### Computed outward shift of the neighbours and maximum shift of a host atom of point defects in crystals that contain germanium

Here are the outward shift of the neighbours and maximum shift of a host atom for 13 point defects in crystals that contain germanium. All values were calculated with GFN1-xTB, using tblite.

| crystal | crystal structure | defect | mean outward shift of neighbours (Å) | max. shift of a host atom (Å) |
|---|---|---|---|---|
| Ge5Sn3 | P3m1 | Sn vacancy (next to 3 Ge and 1 Sn), cell of 31 atoms | -0.68 | 1.708 |
| Si3Ge4Sn | Cm | Sn vacancy, cell of 31 atoms | -0.29 | 0.358 |
| Si2GeC | P3m1 | C vacancy, +2% biaxial strain in the (0001) plane, cell of 35 atoms | -0.27 | 1.341 |
| Ge | I4_1/amd | Ge vacancy, +1% biaxial strain in the (001) plane, cell of 31 atoms | -0.12 | 0.117 |
| Si3Ge5 | Cm | Si-on-Ge antisite (site 7 of 10), cell of 32 atoms | -0.04 | 0.048 |
| SiGe3 | P3m1 | Si-on-Ge antisite (next to 3 Ge and 1 Si), cell of 36 atoms | -0.03 | 0.042 |
| Ge5C | C2/m | C vacancy, cell of 23 atoms | 0.00 | 0.373 |
| Si2Ge | Pm | Si vacancy (site 6 of 8), cell of 23 atoms | 0.03 | 0.252 |
| SiGe3Sn2 | P3m1 | Ge-on-Si antisite, cell of 24 atoms | 0.03 | 0.037 |
| Si7Ge5 | P3m1 | Ge-on-Si antisite (site 4 of 7), cell of 48 atoms | 0.05 | 0.055 |
| Ge9Sn | R3m | Sn-on-Ge antisite (site 3 of 9), cell of 30 atoms | 0.15 | 0.151 |
| Si2Ge3Sn | P3m1 | Sn-on-Si antisite (site 2 of 2), cell of 24 atoms | 0.17 | 0.185 |
| Si4GeSn3 | R3m | Sn-on-Si antisite (site 4 of 4), cell of 32 atoms | 0.19 | 0.425 |

In this table, the outward shift of the neighbours and the maximum shift of a host atom are not related in any clear way. The smallest outward shift of the neighbours belongs to the Sn vacancy in Ge5Sn3, at -0.68 Å. The largest belongs to the Sn-on-Si antisite in Si4GeSn3, at 0.19 Å.